### Density of states near the Fermi level and work function for a set of films with (010) faces

Calculations with PW91, carried out in VASP, yielded the density of states near the Fermi level and work function of the 9 films with (010) faces shown in the table. Before the present calculations, all structures had been relaxed using PBE.

```
crystal        crystal structure    film  DOS within 0.2 eV of the Fermi level (states/eV per atom)  work function (eV)
NiPtSi2(010)              Pmn2_1  10.8 Å                                                        0.3                4.89
NiPtGe2(010)              Pmn2_1  11.2 Å                                                        0.4                4.69
NiPtSiGe(010)             P2_1/m   7.1 Å                                                        0.4                4.74
Ni2SiGe(010)              P2_1/m   6.8 Å                                                        0.4                4.65
W3MoSi8(010)                Cmmm  11.8 Å                                                        0.5                4.52
Ru2SbP(010)               Pmn2_1  19.4 Å                                                        0.7                4.41
WMoSi3Ge(010)               Amm2   4.6 Å                                                        0.7                4.40
VMoGe4(010)               P2_1/m   6.9 Å                                                        0.8                4.55
TaNbAsP(010)                Imm2   5.2 Å                                                        1.0                4.50
```

Crystals with a larger work function tend to have a lower density of states near the Fermi level. One departure is seen for TaNbAsP(010), whose work function of 4.50 eV is larger than the 4.40 eV of WMoSi3Ge(010), while its density of states near the Fermi level of 1.0 states/eV per atom is higher than the 0.7 states/eV per atom of WMoSi3Ge(010).